Crystals of space group P-3m1: basal-plane product of resistivity and mean free path and elastic constant C33 from calculation

The table below lists the basal-plane product of resistivity and mean free path and elastic constant C33 of 15 crystals of space group P-3m1, all calculated with r2SCAN in the unnamed plane-wave code.

<table>
<tr><th>crystal</th><th>basal-plane product of resistivity and mean free path (×10⁻¹⁶ Ω m²)</th><th>C33 (GPa)</th></tr>
<tr><td>TaNbC</td><td>24.066</td><td>487.87</td></tr>
<tr><td>Zr2BC</td><td>16.157</td><td>283.86</td></tr>
<tr><td>ZrHf2C2N</td><td>13.527</td><td>496.75</td></tr>
<tr><td>Hf2TaC3</td><td>13.423</td><td>549.68</td></tr>
<tr><td>Zr2PC</td><td>13.135</td><td>304.56</td></tr>
<tr><td>Ga3Ag2</td><td>9.844</td><td>82.91</td></tr>
<tr><td>TiNb2C3</td><td>9.450</td><td>539.18</td></tr>
<tr><td>AlCu2Ag</td><td>9.341</td><td>229.96</td></tr>
<tr><td>Zr2HfCN2</td><td>9.237</td><td>440.74</td></tr>
<tr><td>Hf2TiCN2</td><td>9.071</td><td>497.76</td></tr>
<tr><td>ZrHf2CN2</td><td>8.573</td><td>477.75</td></tr>
<tr><td>VWC2</td><td>8.068</td><td>670.23</td></tr>
<tr><td>Hf2NbCN2</td><td>8.062</td><td>481.78</td></tr>
<tr><td>NiPdSn2</td><td>7.575</td><td>190.27</td></tr>
<tr><td>Nb2Mo</td><td>5.489</td><td>218.75</td></tr>
</table>

The lowest elastic constant C33 is found for Ga3Ag2 (82.91 GPa), the highest elastic constant C33 for VWC2 (670.23 GPa). No clear relation between the basal-plane product of resistivity and mean free path and the elastic constant C33 is apparent in this table. A mean elastic constant C33 of 475.47 GPa is found for the 11 entries that contain carbon, while the remaining entries give 180.47 GPa. A similar basal-plane product of resistivity and mean free path does not guarantee a similar elastic constant C33: TiNb2C3 and AlCu2Ag have 9.450 ×10⁻¹⁶ Ω m² and 9.341 ×10⁻¹⁶ Ω m², respectively, but 539.18 GPa and 229.96 GPa.